Computed transverse speed of sound, mean nearest-neighbour distance, lattice parameter c and bulk modulus, crystals of space group P-1

Below are 13 crystals of space group P-1 with their transverse speed of sound, mean nearest-neighbour distance, lattice parameter c and bulk modulus, all calculated with PBEsol using VASP.

```
crystal,transverse speed of sound (km/s),mean nearest-neighbour distance (Å),c (Å),bulk modulus (GPa)
CsKTl2O2,1.3,2.487,7.37,20.2
K2AgAuO4,2.1,2.145,5.85,60.8
PdPtAs4,2.4,2.422,6.15,96.5
SrCaMg2O8,3.2,1.726,5.30,109.5
ScTaO4,3.6,1.983,5.18,187.8
HfTiSn2O8,3.7,2.003,5.69,208.2
TiSiSn2O8,4.4,1.875,5.45,212.5
Ti2GeSnO8,4.5,1.929,5.49,217.9
SiGe2SnO8,4.7,1.845,5.31,232.8
HfSi2GeO8,4.7,1.814,5.22,255.1
Si2GeSnO8,5.1,1.810,5.21,245.1
ZrSi2GeO8,5.2,1.815,5.23,248.6
TiSi2GeO8,5.7,1.796,5.16,257.6
```

The highest bulk modulus belongs to TiSi2GeO8, at 257.6 GPa, and the lowest bulk modulus to CsKTl2O2, at 20.2 GPa. As a tendency, the bulk modulus is higher where the transverse speed of sound is higher. An exception: Si2GeSnO8 has a higher transverse speed of sound than HfSi2GeO8 (5.1 km/s against 4.7 km/s), and still its bulk modulus of 245.1 GPa is lower than that of HfSi2GeO8, 255.1 GPa.